**Overview of distance to the site's neighbours and change in volume per atom in iodine-doped crystals**

We ran PBE+D3(BJ) calculations in the unnamed plane-wave code for 14 iodine-doped crystals, and the table shows the resulting distance to the site's neighbours and change in volume per atom.

<table>
<tr><th>crystal</th><th>crystal structure</th><th>defect</th><th>mean distance to neighbours (Å)</th><th>change in volume (%)</th></tr>
<tr><td>NbW2Se2S4</td><td>Cm</td><td>I-doped, cell of 27 atoms</td><td>2.700</td><td>4.017</td></tr>
<tr><td>TaMoSe4</td><td>P-6m2</td><td>I-doped, cell of 24 atoms</td><td>2.737</td><td>0.455</td></tr>
<tr><td>CrSiTe3</td><td>R-3</td><td>I-doped, cell of 30 atoms</td><td>2.750</td><td>0.129</td></tr>
<tr><td>Ti2VSe2S4</td><td>P3m1</td><td>I-doped, cell of 36 atoms</td><td>2.769</td><td>2.737</td></tr>
<tr><td>PtTe2</td><td>CdI2 type</td><td>I-doped, cell of 27 atoms</td><td>2.818</td><td>1.133</td></tr>
<tr><td>Ga4TeSe3</td><td>P3m1</td><td>I-doped, +2.4% biaxial strain in the (0001) plane, cell of 32 atoms</td><td>2.827</td><td>1.499</td></tr>
<tr><td>Hf2TeSe2S</td><td>P3m1</td><td>I-doped, cell of 24 atoms</td><td>2.922</td><td>0.210</td></tr>
<tr><td>HfSeS</td><td>P-3m1</td><td>I-doped, cell of 48 atoms</td><td>2.922</td><td>0.616</td></tr>
<tr><td>ZrHfTe2Se2</td><td>P3m1</td><td>I-doped, cell of 24 atoms</td><td>2.945</td><td>1.450</td></tr>
<tr><td>Zr2TeS3</td><td>P3m1</td><td>I-doped, +3% biaxial strain in the (0001) plane, cell of 24 atoms</td><td>3.039</td><td>4.208</td></tr>
<tr><td>NaAlTe2</td><td>Amm2</td><td>I-doped, cell of 36 atoms</td><td>3.044</td><td>0.974</td></tr>
<tr><td>InSb3Te6</td><td>R3m</td><td>I-doped, cell of 40 atoms</td><td>3.173</td><td>1.103</td></tr>
<tr><td>NbSbS4</td><td>P-6m2</td><td>I-doped, cell of 24 atoms</td><td>3.213</td><td>5.763</td></tr>
<tr><td>BiSb3Te6</td><td>P1</td><td>I-doped, cell of 30 atoms</td><td>3.308</td><td>0.672</td></tr>
</table>

Knowing the change in volume per atom of a crystal here tells you little about its distance to the site's neighbours. Grouping the rows helps here: the crystals that contain antimony, 3 in all, have a mean distance to the site's neighbours of 3.231 Å, and the others have a mean of 2.861 Å. At the upper end of the distance to the site's neighbours range is I-doped BiSb3Te6, with 3.308 Å. At the lower end is I-doped NbW2Se2S4, with 2.700 Å.